# Calculated formation energy and volume per atom for crystals of space group P6_3/mmc

The table below lists the formation energy and volume per atom of 10 crystals of space group P6_3/mmc, which I calculated with PBEsol in GPAW 26.7.0.

| crystal | formation energy (eV/atom) | volume per atom (Å³) |
|---|---|---|
| AlW3C2 | 0.0797 | 12.317 |
| MnGaFe | −0.0134 | 12.254 |
| Na2CdSn | −0.2118 | 26.584 |
| Y2In | −0.4438 | 27.106 |
| HfNb4C3 | −0.5425 | 13.370 |
| CaAgAs | −0.7538 | 21.740 |
| BaAuAs | −0.9346 | 26.842 |
| TaPbS2 | −0.9568 | 21.194 |
| Nb2SN | −1.0820 | 13.144 |
| Ba3SrNb2O9 | −2.9759 | 16.318 |

The volume per atom ranges from 12.254 Å³ for MnGaFe to 27.106 Å³ for Y2In. The formation energy and the volume per atom do not appear to be related in any clear way here. I split the table: the 3 crystals that contain niobium average 14.277 Å³ in volume per atom, the remaining ones 21.148 Å³.